**Outward shift of the neighbours, defect formation energy and maximum gap near the Fermi level across point defects in crystals that contain oxygen**

Here we have 12 point defects in crystals that contain oxygen, and for each one the table lists the outward shift of the neighbours, defect formation energy and maximum gap near the Fermi level, all calculated with rVV10 in the unnamed plane-wave code.

| crystal | crystal structure | defect | mean outward shift of neighbours (Å) | defect formation energy (eV) | max. gap near the Fermi level (eV) |
|---|---|---|---|---|---|
| MoO3 | P2_1/m | O vacancy (site 2 of 3), cell of 31 atoms | 0.009 | 4.547 | 1.0 |
| CrO3 | Ama2 | O vacancy (site 1 of 3), cell of 31 atoms | 1.213 | 1.623 | 1.1 |
| SnPbO2 | Pmm2 | Pb vacancy (site 1 of 2), cell of 23 atoms | 0.250 | 2.865 | 0.6 |
| Cu2SO4 | Fddd | S-on-Cu antisite, cell of 28 atoms | 0.148 | 0.954 | 1.1 |
| AgCNO | Cmcm | N-on-C antisite, cell of 32 atoms | -0.545 | 1.145 | 1.9 |
| Sn2O3 | C2/m | O vacancy (site 1 of 3), cell of 29 atoms | 0.083 | 3.567 | 0.7 |
| GeSnO2 | P4/nmm | O vacancy (next to 4 Ge), cell of 31 atoms | -0.004 | 4.102 | 0.4 |
| BiBrO | P4/nmm | Bi vacancy, cell of 23 atoms | 0.233 | 6.634 | 2.2 |
| WMoO6 | Pm | O vacancy (site 6 of 6), cell of 31 atoms | 0.487 | 3.610 | 0.8 |
| PbO | Pbcm | Pb vacancy, cell of 31 atoms | 0.484 | 3.491 | 1.0 |
| Bi2SeO5 | Aem2 | O vacancy (site 5 of 6), cell of 31 atoms | -0.226 | 2.498 | 1.6 |
| MgO | rock salt | Mg vacancy, cell of 53 atoms | 0.114 | 2.365 | 4.5 |

Here the maximum gap near the Fermi level doesn't say much about the outward shift of the neighbours, and the two don't line up in any clear way. Of all the crystals here, the O vacancy in CrO3 gives the largest outward shift of the neighbours, 1.213 Å, and the N-on-C antisite in AgCNO the smallest outward shift of the neighbours, -0.545 Å. Energies of the defects are for atoms exchanged with the pure elements, and the defects are neutral.